All 13 indium-doped crystals in the table were calculated in SevenNet with SevenNet-l3i5, and the change in volume per atom and distance to the site's neighbours given are the resulting values.

| crystal | crystal structure | defect | change in volume (%) | mean distance to neighbours (Å) |
|---|---|---|---|---|
| MgGaNi2 | Heusler | In-doped, cell of 32 atoms | 1.173 | 2.6084 |
| SiGe | Pmma | In-doped, cell of 32 atoms | 2.224 | 2.6044 |
| Ti2Ag | I4/mmm | In-doped, cell of 27 atoms | 1.052 | 2.9874 |
| AlN | rock salt | In-doped, cell of 54 atoms | 2.360 | 2.1653 |
| Si | P6_3/mmc | In-doped, cell of 36 atoms | 1.764 | 2.5610 |
| Si3Sn3N8 | P-6 | In-doped, cell of 28 atoms | 4.187 | 2.1100 |
| CdHg2S3 | P3m1 | In-doped, cell of 24 atoms | 0.214 | 2.5320 |
| GeSn3O8 | P2/m | In-doped, cell of 24 atoms | 1.411 | 2.1548 |
| MgZnTe2 | P-4m2 | In-doped, cell of 32 atoms | 1.204 | 2.8668 |
| HfGe5N8 | I-4 | In-doped, cell of 28 atoms | 2.894 | 2.1638 |
| SiGe2Sn | P3m1 | In-doped, cell of 36 atoms | 0.026 | 2.6381 |
| Nb3W | Fm-3m | In-doped, cell of 32 atoms | 0.646 | 2.9141 |
| ZnHgSe2 | R3m | In-doped, −1% biaxial strain in the (0001) plane, cell of 28 atoms | 0.068 | 2.6148 |

The change in volume per atom ranges from 0.026 % for In-doped SiGe2Sn up to 4.187 % for In-doped Si3Sn3N8. The distance to the site's neighbours and the change in volume per atom run roughly against each other in this table, in that a larger distance to the site's neighbours usually comes with a smaller change in volume per atom. Comparing In-doped MgZnTe2 and In-doped CdHg2S3 shows an exception. The distance to the site's neighbours is larger for In-doped MgZnTe2 (2.8668 Å) than for In-doped CdHg2S3 (2.5320 Å). The change in volume per atom, however, is larger for In-doped MgZnTe2 (1.204 %) than for In-doped CdHg2S3 (0.214 %). The distance to the site's neighbours of In-doped SiGe and of In-doped ZnHgSe2 is nearly identical, at 2.6044 Å and 2.6148 Å, yet the change in volume per atom is 2.224 % for In-doped SiGe and 0.068 % for In-doped ZnHgSe2. The 3 crystals that contain nitrogen have a mean change in volume per atom of 3.147 %, compared with 0.978 % for the rest.